The values of volume per atom and maximum atomic spin moment shown here for 8 crystals that contain iron were obtained from calculations with PBEsol, run in VASP 6.6.1.

| crystal | structure | volume per atom (Å³) | max. spin moment of an atom (μB) |
|---|---|---|---|
| MnFeB2 | I-4m2 | 7.9 | 1.595 |
| Fe3B | Cmcm | 9.3 | 2.149 |
| Fe8Ni3Cu | P-3m1 | 11.1 | 2.460 |
| Mn3GaFe3As | P-4m2 | 11.6 | 2.165 |
| LiFeAs2O7 | C2 | 11.7 | 3.998 |
| Fe5Ni3Pt2 | P2/m | 11.9 | 2.669 |
| MnFe11Pd2Pt2 | Amm2 | 12.5 | 3.208 |
| MnFePd5Pt | Pmmm | 14.2 | 3.773 |

Among these crystals, MnFePd5Pt has the largest volume per atom, 14.2 Å³, and MnFeB2 has the smallest, 7.9 Å³. In most pairs of crystals, the one with the larger volume per atom also has the larger maximum atomic spin moment. A departure from this pattern is seen for MnFe11Pd2Pt2 and LiFeAs2O7. Their volumes per atom are 12.5 Å³ and 11.7 Å³, so MnFe11Pd2Pt2 has the larger volume per atom, but the maximum atomic spin moments are 3.208 μB and 3.998 μB, so the maximum atomic spin moment of MnFe11Pd2Pt2 is smaller. The 3 crystals that contain platinum have a mean volume per atom of 12.9 Å³, compared with 10.3 Å³ for the others. For Mn3GaFe3As and LiFeAs2O7, the volume per atom is nearly equal (11.6 Å³ against 11.7 Å³), whereas the maximum atomic spin moment differs markedly (2.165 μB against 3.998 μB).